Computed maximum atomic spin moment and gap between filled and empty levels of selected point defects in crystals that contain oxygen

The following table summarises the maximum atomic spin moment and gap between filled and empty levels of 15 point defects in crystals that contain oxygen, each calculated with PBE+U as implemented in SIESTA 5.4.2. All structures were taken from an earlier relaxation with PBEsol.

```
crystal,crystal structure,defect,max. spin moment of an atom (μB),gap between filled and empty levels (eV)
SrTiO3,P4/mmm,"N-doped, +1.5% biaxial strain in the (001) plane, cell of 30 atoms",0.7,0.304
Li2MnSiO4,I-42m,"O vacancy (site 2 of 2), cell of 31 atoms",4.7,2.781
BaTiB2O6,R-3,"V-doped, cell of 40 atoms",1.0,1.860
Mn2ZnO4,I4_1/amd,"Zn vacancy, cell of 27 atoms",3.9,0.000
Mn2BiSbO6,R3,"Cu interstitial, cell of 31 atoms",4.2,0.000
CuCrO2,C2/m,"Sc-doped, cell of 32 atoms",2.8,1.994
Li2WO4,spinel,"V-doped, cell of 28 atoms",0.2,0.000
NiO,R-3m,"Cu-doped, cell of 28 atoms",1.7,0.000
LaScO3,Pnma,25% Ti,0.8,1.526
CrHO2,Cm,"Cr vacancy, cell of 31 atoms",2.9,0.116
La3FeO6,R3,"P-doped, cell of 30 atoms",4.1,0.537
CaCO3,R-3c,16.7% Cu,0.7,1.971
InFe3O6,R3,"Fe vacancy (site 2 of 3), cell of 39 atoms",4.2,0.563
MgTi2P2O10,P2_1/c,"Ti interstitial, cell of 31 atoms",0.7,0.000
HfTi3O8,C222,"N-doped, cell of 36 atoms",0.7,0.993
```

The gap between filled and empty levels does not follow the maximum atomic spin moment in any obvious way here.